Results for crystals of space group P2_1/m: mean nearest-neighbour distance and density

I've put the mean nearest-neighbour distance and density of 13 crystals of space group P2_1/m into the table below. The figures come from r2SCAN calculations run in the unnamed code. The mean atomic masses come straight from the chemical formulae rather than from the calculations.

| crystal | mean atomic mass (u) | mean nearest-neighbour distance (Å) | density (g/cm³) |
|---|---|---|---|
| KClO3 | 24.5 | 1.75 | 2.4 |
| YP5 | 40.6 | 2.30 | 3.3 |
| Mg2CdO3 | 34.8 | 2.13 | 5.5 |
| Ti2NiRuSi2 | 51.9 | 2.43 | 6.3 |
| Ni2BC | 35.1 | 1.81 | 7.2 |
| CoNiSiGe | 54.6 | 2.28 | 7.3 |
| Ni3Te2 | 86.3 | 2.52 | 8.3 |
| AlAu | 112.0 | 2.60 | 10.9 |
| NiPt3Si4 | 94.5 | 2.36 | 11.0 |
| ZrPb2 | 168.5 | 3.08 | 11.0 |
| NiPd2IrGe2 | 101.5 | 2.39 | 11.6 |
| ZrTa2C3 | 81.5 | 2.24 | 11.6 |
| ZrTa3C4 | 85.3 | 2.23 | 12.3 |

On the whole, crystals with a higher mean atomic mass also have a larger mean nearest-neighbour distance, though not without exceptions. Take ZrTa3C4 and YP5, which do not fit: the mean atomic mass of ZrTa3C4 is higher (85.3 u, against 40.6 u for YP5), whilst its mean nearest-neighbour distance is smaller (2.23 Å, against 2.30 Å). The mean nearest-neighbour distance ranges from 1.75 Å for KClO3 up to 3.08 Å for ZrPb2.